**Crystals of space group Immm: computed formation energy, density and mean nearest-neighbour distance**

The table lists the formation energy, density and mean nearest-neighbour distance of 19 crystals of space group Immm, which we calculate with HSE06 in the unnamed plane-wave code.

```
crystal      formation energy (eV/atom)  density (g/cm³)  mean nearest-neighbour distance (Å)
Ti3SnO8                           -2.79             5.03                               1.9531
ZrTi2C3                           -0.94             5.61                               2.1831
HfTi3O8                           -3.27             5.74                               1.9535
BaY2NiO5                          -2.98             6.16                               2.2060
Ba2CuO3                           -1.95             6.29                               2.1939
HfVSn2O8                          -2.35             7.10                               1.9861
Y2TaN3O                           -1.82             7.34                               2.0572
Lu2AlSi2                          -0.74             7.53                               2.6345
Al2InFe3Co6                       -0.33             7.67                               2.4638
VCu2                               0.20             8.13                               2.4362
VNi2                              -0.14             8.47                               2.4859
VMo3                              -0.12             9.52                               2.6747
Nb2PtSi2                          -0.86             9.59                               2.4724
NbMo3                             -0.10             9.92                               2.7254
Ni2Mo                              0.06             9.94                               2.5122
Ir3SiO8                           -1.18            10.32                               1.8485
Ir3RuO8                           -0.82            10.74                               1.9409
WMo3                               0.00            12.62                               2.7188
VPt2                              -0.64            17.16                               2.6828
```

The formation energy is highest for VCu2, at 0.20 eV/atom, and lowest for HfTi3O8, at -3.27 eV/atom. The table shows a tendency for the formation energy to increase with the mean nearest-neighbour distance. A comparison of BaY2NiO5 and Ir3RuO8 runs against this tendency. BaY2NiO5 has the larger mean nearest-neighbour distance of the two (2.2060 Å against 1.9409 Å), while its formation energy (-2.98 eV/atom) is lower than that of Ir3RuO8 (-0.82 eV/atom).